Calculations with the unnamed plane-wave code at the r2SCAN+rVV10 level have now been completed for 6 crystals of space group P6_3/mmc, and the table gives their mean nearest-neighbour distance, effective electron mass and maximum zone-centre phonon frequency without LO shift. Mean atomic masses were taken from the formulas, not from the calculations.

```
crystal  mean nearest-neighbour distance (Å)  mean atomic mass (u)  electron mass (mₑ)  max. phonon at Γ, no LO shift (cm⁻¹)
BN                                      1.44                 12.41                 0.5                                1376.1
WS2                                     2.41                 82.65                 0.5                                 442.5
MoSe2                                   2.53                 84.63                 0.6                                 355.1
MoTe2                                   2.72                117.05                 0.5                                 293.2
WTe2                                    2.72                146.35                 0.4                                 247.1
InTe                                    2.81                121.21                 0.3                                 206.5
```

Crystals with a larger effective electron mass mostly have a higher maximum zone-centre phonon frequency without LO shift as well, though not in every case. Against this trend, MoSe2 has a larger effective electron mass than BN (0.6 mₑ and 0.5 mₑ), but its maximum zone-centre phonon frequency without LO shift of 355.1 cm⁻¹ is lower than the 1376.1 cm⁻¹ of BN. Taking the 3 crystals that contain tellurium separately, their mean effective electron mass is 0.4 mₑ, and that of the others 0.5 mₑ. For effective electron mass, the range runs from 0.3 mₑ for InTe up to 0.6 mₑ for MoSe2.